# Band gaps of crystals that contain zirconium

We calculate the band gaps of 9 crystals that contain zirconium with evGW0@r2SCAN, running VASP, and collect the results in this table. All structures use geometries that PBEsol relaxed beforehand. The calculations do not produce the mean atomic mass. We compute it from the formula.

| crystal | band gap (eV) | mean atomic mass (u) |
|---|---|---|
| ZrSi5N8 (I-4) | 4.954 | 24.55 |
| Ca3ZrTi2O9 (P-3m1) | 4.458 | 30.08 |
| ZrMo2O8 (C2/m) | 4.894 | 37.37 |
| Sr3ZrTi2O9 (P-3m1) | 4.296 | 39.59 |
| Ca2Zr2S3O3 (Fmm2) | 2.977 | 40.68 |
| Zr2N2O (I4/mmm) | 2.943 | 45.29 |
| ZrWMoO8 (Cm) | 4.946 | 45.36 |
| Ba3ZrTi2O9 (P-3m1) | 4.052 | 49.53 |
| ZrW2O8 (C2/m) | 5.159 | 53.35 |

Zr2N2O shows the smallest band gap (2.943 eV), while ZrW2O8 shows the largest (5.159 eV). Knowing the band gap of a crystal here tells little about its mean atomic mass. These calculations do not show whether all of these crystals can be made, and some exist only on paper.